## Calculated volume per atom, effective electron mass and effective hole mass for crystals that contain lead

For 10 crystals that contain lead, the volume per atom, effective electron mass and effective hole mass were calculated with PBE using SIESTA. The values are given below.

```
crystal	structure	volume per atom (Å³)	electron mass (mₑ)	hole mass (mₑ)
ZrAl2PbO6	P-3m1	12.73	1.5	1.49
HfSnPb2O6	P4/mmm	14.37	0.3	1.74
SrZrSnPbO6	P4/mmm	14.42	0.4	1.52
Zr2Pb3O7	I4/mmm	15.58	0.4	0.57
PbSe2O5	P2_1/c	16.37	1.6	1.50
KPbCO3F	P-6m2	17.43	0.6	0.73
HgPb3SeS3	Pm	32.20	0.5	0.31
Cs2CdPbBr3Cl3	Cmmm	36.69	0.3	0.35
Cs2SnPbICl5	Pmmm	39.67	0.3	0.15
HgPbTe2	R3m	42.62	0.1	0.47
```

A larger effective hole mass mostly goes together with a smaller volume per atom in this table. An exception is found for SrZrSnPbO6 and ZrAl2PbO6: SrZrSnPbO6 has the larger effective hole mass of the two (1.52 mₑ against 1.49 mₑ), yet its volume per atom is larger (14.42 Å³ against 12.73 Å³).

In terms of volume per atom, HgPbTe2 comes out on top with 42.62 Å³, and ZrAl2PbO6 at the bottom with 12.73 Å³. Averaged over the 6 crystals that contain oxygen, the volume per atom comes to 15.15 Å³, while the other crystals give a mean of 37.80 Å³.